The table below lists the maximum zone-centre phonon frequency without LO shift, minimum optical phonon frequency, Fermi velocity and mean nearest-neighbour distance of 6 crystals of two elements, calculated with r2SCAN in GPAW.

```
crystal         max. phonon at Γ, no LO shift (cm⁻¹)  min. optical phonon at Γ (cm⁻¹)  mean Fermi velocity (×10⁵ m/s)  mean nearest-neighbour distance (Å)
ZrZn3 (Fm-3m)                                 214.43                              140                             5.8                                 2.75
MgZn (Fd-3m)                                  287.02                              107                            11.3                                 2.81
LiZn2 (P6/mmm)                                303.01                              -25                            10.3                                 2.57
Al3Ni (Pmmm)                                  400.68                              156                             7.8                                 2.61
SrSi2 (P6/mmm)                                412.05                              -66                             6.5                                 2.70
Si3Ge (R-3m)                                  525.34                               57                             8.8                                 2.48
```

On the whole, the mean nearest-neighbour distance is smaller where the maximum zone-centre phonon frequency without LO shift is higher. SrSi2 departs from this tendency: its maximum zone-centre phonon frequency without LO shift is higher than that of LiZn2 (412.05 cm⁻¹ against 303.01 cm⁻¹), yet its mean nearest-neighbour distance is larger (2.70 Å against 2.57 Å). The mean nearest-neighbour distance ranges from 2.48 Å for Si3Ge to 2.81 Å for MgZn. In the table of phonon frequencies, negative values denote imaginary frequencies. Their presence indicates that the structure is not stable in this form.